## Minimum direct gaps of crystals of three elements

Collected here are 9 crystals of three elements together with their minimum direct gaps, as calculated in GPAW 26.7.0 with PBE. The mean atomic mass listed here follows from the formula and is not an outcome of the calculations.

```
crystal   structure  minimum direct gap (eV)  mean atomic mass (u)
InAlSb2        P3m1                    0.247                 96.33
HfSnS4       I4_1/a                    0.512                 70.91
Cd5Se2S3         Cm                    0.725                 81.62
K6HgTe4      P6_3mc                    1.365                 85.96
CdZnS2       Pmn2_1                    1.383                 60.48
Ca3PI3        Pm-3m                    1.432                 75.99
Mg3Sc2N4       C2/c                    1.795                 24.32
LaY5O9           Cm                    3.998                 48.50
Na2WO4       spinel                    4.977                 41.97
```

The largest minimum direct gap belongs to Na2WO4 (4.977 eV) and the smallest to InAlSb2 (0.247 eV). Crystals with a larger minimum direct gap tend to have a lower mean atomic mass.

Not every pair fits, however. Compared with HfSnS4, K6HgTe4 has the larger minimum direct gap, 1.365 eV against 0.512 eV, and still its mean atomic mass of 85.96 u is higher than the 70.91 u of HfSnS4. Averaged over the 3 crystals that contain sulfur, the minimum direct gap comes to 0.873 eV. For the remaining crystals the mean is 2.302 eV.